The table lists minimum direct gap, refractive index, minimum optical phonon frequency and density for 6 crystals of space group P4/mmm. All values were calculated with PBEsol in the unnamed code.

```
crystal    minimum direct gap (eV)  long-wavelength refractive index  min. optical phonon at Γ (cm⁻¹)  density (g/cm³)
LuYAl2O6                     3.176                               2.2                           -264.5            6.983
Ca2HfTiO6                    1.896                               2.3                           -192.5            5.351
SrCaZr2O6                    3.576                               2.2                           -158.0            4.843
CaF2                         5.668                               1.5                             29.3            3.214
K2BrCl                       4.648                               1.6                             48.0            2.442
K2HF                         3.920                               1.6                             91.8            2.052
```

Sorting the table by density in rising order sorts it by minimum optical phonon frequency in falling order. No crystal is out of place. Consider the 3 crystals that contain oxygen. Their density averages 5.726 g/cm³. The remaining crystals average 2.569 g/cm³. The density is highest for LuYAl2O6 (6.983 g/cm³) and lowest for K2HF (2.052 g/cm³). Read negative phonon frequencies as imaginary frequencies. Their presence shows that the structure is not stable in the form calculated.